The following 7 crystals of two elements were calculated with PBEsol in VASP 6.6.1, and the table gives their melting point and basal-plane thermal expansion coefficient at 300 K. Melting points come from a machine-learned potential, with a correction to PBEsol.

```
crystal	structure	melting point (K)	basal-plane thermal expansion coefficient at 300 K (×10⁻⁶/K)
TiAs	NiAs type	1971.4	5.68
HfAu2	I4/mmm	1821.3	9.88
PtSn	NiAs type	1404.7	10.40
PtSb	NiAs type	1212.2	13.00
SrGa2	P6/mmm	1200.6	13.86
PtBi	NiAs type	1068.1	12.65
CaZn5	P6/mmm	974.6	23.66
```

- The largest basal-plane thermal expansion coefficient at 300 K in the table belongs to CaZn5 (23.66 ×10⁻⁶/K), the smallest to TiAs (5.68 ×10⁻⁶/K).
- Crystals with a higher melting point tend to have a smaller basal-plane thermal expansion coefficient at 300 K, though not in every case.
- The tendency does not hold for PtSb compared with PtBi. With a higher melting point (1212.2 K, against 1068.1 K for PtBi), PtSb has a larger basal-plane thermal expansion coefficient at 300 K, 13.00 ×10⁻⁶/K against 12.65 ×10⁻⁶/K.